### Computed mean nearest-neighbour distance and band gap for crystals of space group P3m1

This table holds calculated mean nearest-neighbour distance and band gap for 10 crystals of space group P3m1, obtained with SCAN in VASP 6.6.1. The mean atomic mass came from the formula, not from the calculations.

```
crystal     mean atomic mass (u)  mean nearest-neighbour distance (Å)  band gap (eV)
CuAg2Sn                       99                                 2.72          0.000
TaSiC2                        58                                 1.96          0.000
Ta3GeSn2                     142                                 2.69          0.000
SiSn7                        107                                 2.75          0.000
HfTi2Mo3N6                    54                                 2.16          0.000
SiGe7                         67                                 2.44          0.240
Ga2In2As3P                    78                                 2.48          0.265
Hf2Si3C5                      50                                 1.95          1.513
ScGaN2                        36                                 1.99          2.466
ScAl2N3                       23                                 1.92          3.346
```

Taken as a group, the 3 crystals that contain nitrogen averaged 1.937 eV in band gap, the remaining ones 0.288 eV. Where the band gap was larger, the mean atomic mass was usually lower. Ga2In2As3P and HfTi2Mo3N6 went against this. Ga2In2As3P had the larger band gap, 0.265 eV against 0.000 eV, but its mean atomic mass, 78 u, was higher than the 54 u of HfTi2Mo3N6.